# Crystals that contain silicon: minimum direct gap and density

This table gives the minimum direct gap and density of 10 crystals that contain silicon. The figures were calculated, using LDA within the unnamed code.

```
crystal    structure  minimum direct gap (eV)  density (g/cm³)
In2CdSiO6       I4/m                    0.773              7.0
SiGeO4          Cmmm                    3.414              5.4
SiGe3           C2/m                    0.301              4.8
SiGeN2O         P2_1                    3.984              3.8
Si3Ge2          C2/m                    0.657              3.7
TiSi5N8          I-4                    2.727              3.6
Si7Ge3            Cm                    0.796              3.4
Si3Ge           P2/m                    0.480              3.2
Li2SiO3       Cmc2_1                    5.749              2.7
Si11Ge            R3                    0.871              2.7
```

In this table there is no clear relation between the minimum direct gap and the density. The 4 crystals that contain oxygen have a mean density of 4.7 g/cm³, the others a mean of 3.6 g/cm³.